# Crystals of space group R-3: Young's modulus, minimum optical phonon frequency, mean nearest-neighbour distance and lattice parameter c

I calculated the Young's modulus, minimum optical phonon frequency, mean nearest-neighbour distance and lattice parameter c for 10 crystals of space group R-3 with rVV10, using the unnamed code, and list the results below.

| crystal | Young's modulus (GPa) | min. optical phonon at Γ (cm⁻¹) | mean nearest-neighbour distance (Å) | c (Å) |
|---|---|---|---|---|
| InGeTe3 | 33 | 27 | 2.6909 | 21.4167 |
| SiBiTe3 | 35 | 28 | 2.6514 | 21.5025 |
| SiSbTe3 | 36 | 35 | 2.6381 | 21.3743 |
| Na2ReCl6 | 17 | 54 | 2.4738 | 16.8498 |
| Li2ReCl6 | 30 | 82 | 2.4079 | 17.1126 |
| ScSiSe3 | 48 | 74 | 2.4030 | 19.9394 |
| ZrCu2Cl6 | 22 | 51 | 2.2851 | 17.8796 |
| Cu2SnCl6 | 24 | 57 | 2.2790 | 17.8162 |
| Cu2GeCl6 | 27 | 55 | 2.2616 | 17.4541 |
| La2MnCdO6 | 98 | 89 | 2.0567 | 13.5067 |

The minimum optical phonon frequency is highest for La2MnCdO6 and lowest for InGeTe3. I see a general tendency for the minimum optical phonon frequency to decrease as the lattice parameter c increases. The tendency does not hold for ScSiSe3 and Na2ReCl6. Although ScSiSe3 has the larger lattice parameter c, 19.9394 Å compared with 16.8498 Å, its minimum optical phonon frequency of 74 cm⁻¹ is higher than the 54 cm⁻¹ of Na2ReCl6. I find a mean minimum optical phonon frequency of 30 cm⁻¹ for the 3 crystals that contain tellurium and of 66 cm⁻¹ for the remainder. Na2ReCl6 and Li2ReCl6 have nearly the same lattice parameter c (16.8498 Å and 17.1126 Å) but clearly different minimum optical phonon frequency (54 cm⁻¹ and 82 cm⁻¹).